Table of volume per atom, density and minimum direct gap for crystals that contain scandium

This page collects the calculated volume per atom, density and minimum direct gap of 20 crystals that contain scandium, obtained with PBEsol in VASP 6.6.1. The mean atomic mass is not a calculated result but follows from the formula.

| crystal | structure | mean atomic mass (u) | volume per atom (Å³) | density (g/cm³) | minimum direct gap (eV) |
|---|---|---|---|---|---|
| La2ScInO6 | P4/mmm | 53.4 | 13.553 | 6.54 | 2.3 |
| Sc2InN3 | P4/mmm | 41.1 | 11.692 | 5.84 | 0.3 |
| ScTlMo2O8 | P-3m1 | 47.4 | 17.893 | 4.40 | 3.5 |
| Sc4Al2GaInN8 | Cmmm | 33.1 | 10.542 | 5.22 | 0.8 |
| Ca2ScPO6 | I4/m | 25.2 | 10.383 | 4.03 | 4.2 |
| KScTeS | Pmm2 | 60.9 | 35.932 | 2.82 | 1.5 |
| YSc2In2N5 | I4mm | 47.8 | 12.449 | 6.38 | 0.5 |
| YSc2AlO6 | Cm | 30.2 | 11.950 | 4.19 | 3.7 |
| Sc3Al3Ga2P8 | Cmm2 | 37.7 | 22.203 | 2.82 | 0.8 |
| Sc2AlIn3N6 | P2/m | 45.4 | 11.495 | 6.57 | 1.2 |
| ScIn3C3 | P6_3/mmc | 60.8 | 15.178 | 6.65 | 0.4 |
| Ba3Sc2S6 | I4/mmm | 63.1 | 26.944 | 3.89 | 1.0 |
| LaLuScAlO6 | R3 | 48.2 | 12.617 | 6.34 | 3.8 |
| Sc2GeTe2Se2 | I-4m2 | 82.2 | 25.591 | 5.34 | 0.4 |
| Sc2AsN | Cm | 44.7 | 18.912 | 3.93 | 1.1 |
| Sc2Si2O7 | P2_1/m | 23.5 | 11.170 | 3.49 | 4.6 |
| Sc3In5N8 | P-42m | 51.3 | 15.007 | 5.68 | 1.2 |
| KScPb2S6 | Amm2 | 69.1 | 29.773 | 3.85 | 0.5 |
| Sc2AlIn3N6 | Pm | 45.4 | 11.451 | 6.59 | 1.8 |
| Sc3BN4 | P3m1 | 25.2 | 12.335 | 3.39 | 2.4 |

Crystals with a larger volume per atom mostly have a higher mean atomic mass as well. Sc3Al3Ga2P8 goes against this: its volume per atom is larger than that of YSc2In2N5 (22.203 Å³ against 12.449 Å³), yet its mean atomic mass is lower (37.7 u against 47.8 u). KScTeS has the largest volume per atom in the table, 35.932 Å³, and Ca2ScPO6 the smallest volume per atom, 10.383 Å³. Averaged over the 3 crystals that contain sulfur, the volume per atom is 30.883 Å³. For the others it is 14.378 Å³.